Survey of formation energy, density and mean nearest-neighbour distance across crystals that contain hafnium

Listed below are 14 crystals that contain hafnium together with their formation energy, density and mean nearest-neighbour distance, each obtained from an r2SCAN calculation in VASP.

| crystal | formation energy (eV/atom) | density (g/cm³) | mean nearest-neighbour distance (Å) |
|---|---|---|---|
| ThHfPd6 (P6_3/mmc) | -0.8955 | 12.7 | 2.827 |
| HfTiV2Mo8 (Pmm2) | 0.1411 | 9.1 | 2.734 |
| Hf3Nb2S10 (I4/mmm) | -1.1135 | 6.0 | 2.647 |
| HfSe2 (Pca2_1) | -1.3588 | 8.2 | 2.637 |
| Hf4TiSi5 (Immm) | -0.5611 | 8.1 | 2.629 |
| HfRuSi (P-62m) | -0.9951 | 11.0 | 2.558 |
| Zr7HfC5N3 (Cm) | -1.4823 | 7.6 | 2.308 |
| Hf7CN6 (R-3m) | -1.8927 | 13.7 | 2.256 |
| Ba3HfNb2O9 (P4/mmm) | -3.3588 | 7.3 | 2.224 |
| Sr3HfSn2O9 (P4/mmm) | -2.8990 | 6.7 | 2.203 |
| Hf4Ti3N7 (C2/m) | -1.9795 | 10.5 | 2.169 |
| HfV5N6 (P-6m2) | -1.2857 | 7.9 | 2.075 |
| HfFe2PbO6 (R32) | -1.9776 | 8.4 | 2.016 |
| HfGeN2O (Cc) | -1.4772 | 5.8 | 1.824 |

Of the crystals listed, HfTiV2Mo8 has the highest formation energy, at 0.1411 eV/atom, and Ba3HfNb2O9 the lowest formation energy, at -3.3588 eV/atom. Taken as a whole, the table suggests that a higher formation energy usually accompanies a larger mean nearest-neighbour distance. Ba3HfNb2O9 and HfGeN2O illustrate an exception: the mean nearest-neighbour distance of Ba3HfNb2O9 (2.224 Å) is larger than that of HfGeN2O (1.824 Å), but the formation energy of Ba3HfNb2O9 (-3.3588 eV/atom) is lower than that of HfGeN2O (-1.4772 eV/atom). Hf7CN6 and HfV5N6 also run against the tendency, in that the larger mean nearest-neighbour distance belongs to Hf7CN6 (2.256 Å, against 2.075 Å for HfV5N6), while the formation energy of Hf7CN6, -1.8927 eV/atom, is lower than the -1.2857 eV/atom found for HfV5N6. Whether every one of these crystals can actually be made is not something these calculations show. Some are known only on paper.